### Films with (001) faces: calculated work function and density of states near the Fermi level

The work function and density of states near the Fermi level reported here for 10 films with (001) faces are calculated values. I obtained them with r2SCAN, as implemented in VASP 6.6.1, and list them in the table. The crystal structures were relaxed beforehand with LDA.

```
crystal          crystal structure                     film  work function (eV)  DOS within 0.2 eV of the Fermi level (states/eV per atom)
Co4Cu(001)                    Immm                   18.2 Å                4.22                                                        0.8
TiSi2(001)                    Cmcm                    8.8 Å                4.59                                                        0.3
Nb2W3Mo2(001)                 C2/m                   14.0 Å                4.04                                                        0.7
NiCu(001)                        –   8 Å, Cu at the surface                4.67                                                        1.2
Ag(001)                        fcc                    4.0 Å                4.41                                                        0.3
BaIrPbO4(001)                    –  13 Å, Pb at the surface                4.03                                                        0.5
Co3Ni2Si10(001)               C2/m                    8.0 Å                5.17                                                        0.5
MnSe(001)                rock salt                   12.8 Å                3.91                                                        0.4
MgAg2(001)                    Immm                   13.3 Å                4.17                                                        0.3
Ti3O5(001)                    Cmcm                   14.6 Å                2.97                                                        0.5
```

Of the crystals in the table, Co3Ni2Si10(001) has the largest work function, 5.17 eV, and Ti3O5(001) has the smallest, 2.97 eV. I see no systematic connection between the density of states near the Fermi level and the work function in these data. The crystals Co4Cu(001) and MgAg2(001) have nearly the same work function, 4.22 eV and 4.17 eV, yet their densities of states near the Fermi level differ clearly, 0.8 states/eV per atom against 0.3 states/eV per atom.